Crystals of space group P-6m2 that contain bismuth, formation energies from calculation

For 11 crystals of space group P-6m2 that contain bismuth, the formation energies given below were calculated with PBE using VASP. Mean atomic mass is fixed by the formula and needs no calculation.

```
crystal,formation energy (eV/atom),mean atomic mass (u)
InAgAu3Bi,0.04,170.43
Sr2AgAuBi2,-0.68,149.67
Cd2BiCl,-0.30,117.31
Mn2BiI,0.20,111.44
InCu3PdBi,0.07,103.48
Mn6SnBi,0.25,82.16
Ti6BiSb,-0.22,77.24
Na6BiSb,-0.41,58.59
Na6BiAs,-0.39,52.73
Na6BiP,-0.34,47.24
Na6BiN,0.08,45.12
```

The highest formation energy, 0.25 eV/atom, belongs to Mn6SnBi, the lowest, -0.68 eV/atom, to Sr2AgAuBi2. The table shows no clear relation between formation energy and mean atomic mass.